## Crystals that contain zirconium: calculated volume per atom, minimum direct gap and density

For 9 crystals that contain zirconium, the volume per atom, minimum direct gap and density were calculated with r2SCAN+D3(BJ) in VASP. The values are collected in the following table.

```
crystal             volume per atom (Å³)  minimum direct gap (eV)  density (g/cm³)
ZrF4 (Ccce)                         12.0                     6.22              4.6
ZrHfCl8 (P2)                        27.1                     4.01              3.4
MgZrO3 (P4mm)                       13.9                     3.16              3.9
ZrTiP2Cl2 (Pm)                      22.0                     1.80              3.4
ZrSn3Se4S4 (P-3m1)                  24.5                     1.36              5.0
Zr3HfS8 (C2/m)                      22.6                     1.27              4.3
ZrS2 (P6_3/mmc)                     22.6                     1.11              3.8
ZrHf2Se6 (C2/m)                     25.2                     0.79              6.7
ZrTi2S6 (P-3m1)                     20.3                     0.63              3.5
```

Among these crystals, ZrHfCl8 has the largest volume per atom, at 27.1 Å³, and ZrF4 the smallest, at 12.0 Å³. Within this set, the volume per atom does not follow the minimum direct gap in any clear way. A mean volume per atom of 25.0 Å³ is found for the 3 crystals that contain hafnium, compared with 19.2 Å³ for the rest.